This table lists maximum atomic spin moment, density of states near the Fermi level and degree of spin polarisation near the Fermi level for 9 crystals that contain cobalt. All values were calculated with revTPSS in VASP. Geometries were taken from a PBEsol relaxation done beforehand.

| crystal | structure | max. spin moment of an atom (μB) | DOS within 0.2 eV of the Fermi level (states/eV per atom) | degree of spin polarisation (%) |
|---|---|---|---|---|
| Al5CoCuPt2Ir | Pm | 0.6 | 0.3 | 2.1 |
| Co3Pt2Re3 | P-6m2 | 1.1 | 1.0 | 5.2 |
| Co2Cu3 | R-3m | 1.6 | 0.5 | 36.4 |
| CoCu | WC type | 1.6 | 0.7 | 56.0 |
| Co6NiAg | P-6m2 | 1.8 | 0.7 | 60.1 |
| CoNiPd2 | P3m1 | 1.9 | 1.2 | 68.0 |
| CoNiPt | P3m1 | 1.9 | 1.1 | 68.7 |
| FeCoNi3Pd3 | P-4m2 | 3.1 | 1.0 | 70.0 |
| CoPd | WC type | 1.9 | 0.9 | 72.2 |

The maximum atomic spin moments mostly follow the degrees of spin polarisation near the Fermi level. A crystal with a higher degree of spin polarisation near the Fermi level usually has a larger maximum atomic spin moment. Compare CoPd with FeCoNi3Pd3. The degree of spin polarisation near the Fermi level of CoPd, 72.2 %, is higher than the 70.0 % of FeCoNi3Pd3. The maximum atomic spin moment of CoPd, 1.9 μB, is smaller than the 3.1 μB of FeCoNi3Pd3. This goes against the tendency.